The table below lists the density of states near the Fermi level and formation energy of 15 crystals that contain gallium, all calculated with PBEsol in the unnamed code.

| crystal | DOS within 0.2 eV of the Fermi level (states/eV per atom) | formation energy (eV/atom) |
|---|---|---|
| LaTiGa4 (P6/mmm) | 0.6 | -0.4961 |
| Ga2Pb2Te5 (Cm) | 0.2 | -0.1787 |
| YGa3 (Cu3Au type) | 0.4 | -0.5766 |
| GaRu6Sn (P-6m2) | 1.5 | 0.1634 |
| Cr2GaAuO4 (C2/m) | 0.2 | -1.4199 |
| SmGa3Pt (I-4m2) | 2.1 | -0.6882 |
| Li3Ga2 (R-3m) | 0.2 | -0.3398 |
| Hf2GaC (R-3m) | 0.3 | -0.7967 |
| Ti2GaMo (P4/mmm) | 0.6 | -0.4189 |
| Li2Ga (Cmcm) | 0.2 | -0.3078 |
| Ti2Ga6C (Fm-3m) | 0.8 | 0.2213 |
| NbMnGa2 (Pmn2_1) | 0.6 | -0.1727 |
| ZrGa2 (Cmcm) | 0.6 | -0.4982 |
| LuAl2GaO6 (P4/mmm) | 0.3 | -2.3775 |
| Zr2Ga (I4/mcm) | 0.9 | -0.5110 |

Of all the crystals here, Ti2Ga6C has the highest formation energy (0.2213 eV/atom), while LuAl2GaO6 has the lowest (-2.3775 eV/atom). For this set of crystals, the density of states near the Fermi level neither rises nor falls in any recognisable way with the formation energy.